Longitudinal speed of sound and electronic permittivity across crystals that contain silicon

For 7 crystals that contain silicon I calculated the longitudinal speed of sound and electronic permittivity with LDA, using VASP 6.6.1, and collected the results in the table below.

| crystal | longitudinal speed of sound (km/s) | electronic relative permittivity |
|---|---|---|
| SnSiO4 (Pc) | 4.2 | 2.993 |
| CaCdSi2O6 (C2/c) | 6.4 | 3.290 |
| SnSiO4 (I-4m2) | 7.5 | 3.586 |
| SiGeO4 (Cmmm) | 9.9 | 3.809 |
| SnSiO4 (Cmmm) | 8.6 | 3.977 |
| HfSiO4 (Cmmm) | 7.8 | 4.303 |
| ScTaSi2O8 (I-4m2) | 8.5 | 4.374 |

If you sort by longitudinal speed of sound, SiGeO4 comes out on top with 9.9 km/s and SnSiO4 (Pc) at the bottom with 4.2 km/s. There is a general tendency for the electronic permittivity to be higher when the longitudinal speed of sound is higher, but it is a tendency, not a strict rule. Compare SiGeO4 with HfSiO4. Although SiGeO4 has the higher longitudinal speed of sound, 9.9 km/s against 7.8 km/s, its electronic permittivity of 3.809 is lower than that of HfSiO4, 4.303.